Band gap and ionisation energy of films with (100) faces

For 7 films with (100) faces, the table gives the band gap and ionisation energy as calculated with PBEsol using VASP.

```
crystal         crystal structure                    film  band gap (eV)  ionisation energy (eV)
HfTiO4(100)                     –  12 Å, O at the surface          3.488                     7.3
LiGaS2(100)                Pna2_1                  13.1 Å          2.453                     6.1
NaN3(100)                    C2/m                  14.8 Å          4.100                     5.6
CdPbS2(100)                Pmn2_1                   7.7 Å          1.586                     5.3
HgCdTe2(100)               Pmn2_1                   9.2 Å          1.197                     5.2
Al3Ga2Sb5(100)                 C2                  14.5 Å          0.369                     4.6
GeSn4Te5(100)                  I4                   9.8 Å          0.531                     4.4
```

Crystals with a larger band gap tend to have a higher ionisation energy, though not in every case. One exception is NaN3(100). It has a larger band gap than HfTiO4(100), 4.100 eV against 3.488 eV, but a lower ionisation energy, 5.6 eV against 7.3 eV. The band gap ranges from 0.369 eV for Al3Ga2Sb5(100) to 4.100 eV for NaN3(100).